**Defect formation energy and maximum shift of a host atom for carbon interstitials, as calculated**

We list below the defect formation energy and maximum shift of a host atom of 16 carbon interstitials. None of these numbers is measured: all come from PET-MAD-S 1.6 calculations run in UPET.

| crystal | crystal structure | defect | defect formation energy (eV) | max. shift of a host atom (Å) |
|---|---|---|---|---|
| Zr2TaNbN4 | P-6m2 | C interstitial, cell of 33 atoms | 5.4 | 0.70 |
| Nb2AlC | P6_3/mmc | C interstitial, cell of 33 atoms | 0.6 | 0.19 |
| CuPd3 | I4/mmm | C interstitial, cell of 33 atoms | 0.9 | 0.08 |
| Ge7C | P3m1 | C interstitial, cell of 33 atoms | 1.2 | 0.74 |
| W2C | P-31m | C interstitial, cell of 28 atoms | 1.2 | 0.16 |
| RuO2 | rutile | C interstitial, cell of 25 atoms | 2.9 | 0.41 |
| TaSi3C4 | P3m1 | C interstitial, cell of 33 atoms | 2.7 | 0.32 |
| Al7Cu | P2/m | C interstitial, cell of 33 atoms | 1.4 | 0.11 |
| Ti8N5 | P-4m2 | C interstitial, cell of 27 atoms | -2.5 | 2.89 |
| CoNiSi4 | Pmmn | C interstitial, cell of 25 atoms | 4.2 | 0.28 |
| Si5C3 | P3m1 | C interstitial, cell of 33 atoms | 2.4 | 0.84 |
| Ba3Au2 | R-3 | C interstitial, cell of 31 atoms | 1.5 | 0.31 |
| ScTaB4 | Pmmm | C interstitial, cell of 25 atoms | 4.9 | 0.51 |
| TaW3N4 | Amm2 | C interstitial, cell of 25 atoms | 3.4 | 0.67 |
| Zr4CN3 | Pm-3m | C interstitial, cell of 33 atoms | 4.1 | 1.27 |
| MoN | P6_3/mmc | C interstitial, −1% biaxial strain in the (0001) plane, cell of 33 atoms | 2.6 | 0.83 |

The defect formation energy is highest for the C interstitial in Zr2TaNbN4, at 5.4 eV, and lowest for the C interstitial in Ti8N5, at -2.5 eV. If we sort the crystals by defect formation energy, their maximum shift of a host atom follows no clear pattern. If we take the 4 crystals that contain tantalum, their defect formation energy averages 4.1 eV. For the rest of the table the average is 1.7 eV.

The energies below are for neutral defects, with atoms exchanged with the pure elements.